## Calculated volume per atom and maximum atomic spin moment of crystals that contain germanium

For 10 crystals that contain germanium, the volume per atom and maximum atomic spin moment given here were calculated with PBE, using VASP 6.6.1. No calculation enters the mean atomic mass, which is determined by the formula of each crystal.

```
crystal       structure  volume per atom (Å³)  max. spin moment of an atom (μB)  mean atomic mass (u)
EuRu2Ge2         I4/mmm                 18.76                               6.5                  99.9
YMnGe              Pnma                 19.39                               3.2                  72.2
MnCoGe         P6_3/mmc                 12.31                               2.7                  62.2
Fe6SiGe          P4/mmm                 11.70                               2.2                  54.5
LaMn6Ge4P2         Cmcm                 14.58                               2.2                  63.2
CrCoGe2            P2_1                 13.08                               0.9                  64.0
V9Ni2Ru2Ge       I4/mcm                 13.34                               0.0                  60.8
Ni2GeAs            Pmmn                 14.26                               0.0                  66.2
Cr9GaSiGe          Pmm2                 11.87                               0.0                  53.2
Lu4CoNi2Ge12       Pmm2                 18.25                               0.0                  92.0
```

The largest volume per atom in the table belongs to YMnGe (19.39 Å³), the smallest to Fe6SiGe (11.70 Å³). In general, a higher mean atomic mass goes together with a larger volume per atom in this set, although the relation is not strict. EuRu2Ge2 and YMnGe illustrate that the relation is not strict: EuRu2Ge2 has the higher mean atomic mass of the two (99.9 u against 72.2 u), yet the smaller volume per atom (18.76 Å³ against 19.39 Å³).